### Results for crystals of three elements: elastic constant C11, longitudinal speed of sound, transverse speed of sound and Poisson's ratio

We calculated elastic constant C11, longitudinal speed of sound, transverse speed of sound and Poisson's ratio for 6 crystals of three elements. All values come from SOGGA calculations carried out in VASP 6.6.1.

| crystal | C11 (GPa) | longitudinal speed of sound (km/s) | transverse speed of sound (km/s) | Poisson's ratio |
|---|---|---|---|---|
| LaLuO3 (P-6m2) | 144.2 | 5.2 | 2.5 | 0.340 |
| AgInTe2 (I-42d) | 57.7 | 3.3 | 1.5 | 0.359 |
| GaAgSe2 (I-42d) | 81.3 | 3.9 | 1.7 | 0.372 |
| InAgSe2 (I-42d) | 67.1 | 3.6 | 1.5 | 0.385 |
| LaScO3 (P-6m2) | 157.8 | 6.3 | 3.0 | 0.354 |
| Ti2Co3Ir3 (R-3m) | 546.2 | 5.9 | 3.3 | 0.274 |

There is a general tendency for a higher transverse speed of sound to go with a lower Poisson's ratio. A departure from this pattern is seen for GaAgSe2 and AgInTe2. Their transverse speeds of sound are 1.7 km/s and 1.5 km/s, so GaAgSe2 has the higher transverse speed of sound, but the Poisson's ratios are 0.372 and 0.359, so the Poisson's ratio of GaAgSe2 is higher. Separating the table into crystals that contain silver and those that do not gives mean Poisson's ratios of 0.372 for the 3 in the first group and 0.323 for the rest.